**Calculated effective electron mass, mean nearest-neighbour distance, minimum direct gap and effective hole mass of crystals of space group P-3m1 that contain carbon**

Calculations with LDA in GPAW give the effective electron mass, mean nearest-neighbour distance, minimum direct gap and effective hole mass of the 6 crystals of space group P-3m1 that contain carbon listed here.

| crystal | electron mass (mₑ) | mean nearest-neighbour distance (Å) | minimum direct gap (eV) | hole mass (mₑ) |
|---|---|---|---|---|
| Hf2CN4 | 1.2 | 1.701 | 2.665 | 1.6 |
| BeAl2C2 | 0.4 | 2.008 | 3.000 | 0.5 |
| CaAl2C2 | 0.4 | 2.158 | 1.866 | 0.5 |
| MgAl2C2 | 0.4 | 2.085 | 3.003 | 0.6 |
| SrAl2C2 | 0.3 | 2.210 | 1.283 | 0.5 |
| Cs2PtC2 | 0.3 | 2.179 | 1.204 | 0.4 |

On the whole, the crystals whose mean nearest-neighbour distance is larger are those whose effective electron mass is smaller.